This table gives calculated elastic constant C44 and effective electron mass for 8 crystals of three elements. The calculations used PBE+D3(BJ) and were run in VASP 6.6.1.

```
crystal,structure,C44 (GPa),electron mass (mₑ)
Zn2PI,P3m1,3.9,0.183
MgHgI4,P-4m2,6.7,0.321
Al2SeS,P3m1,9.3,0.525
GaInS2,P-3m1,9.8,0.168
Sn3SeS5,P3m1,11.2,0.366
InSbSe3,R3m,12.6,0.203
ZnSnO2,I4mm,21.9,0.242
WSeS,P6_3mc,23.1,0.472
```

The largest effective electron mass belongs to Al2SeS (0.525 mₑ), the smallest effective electron mass to GaInS2 (0.168 mₑ). Sorting by effective electron mass leaves the elastic constant C44 scattered without a visible pattern. The mean effective electron mass is 0.392 mₑ among the 4 crystals that contain selenium and 0.229 mₑ among the others.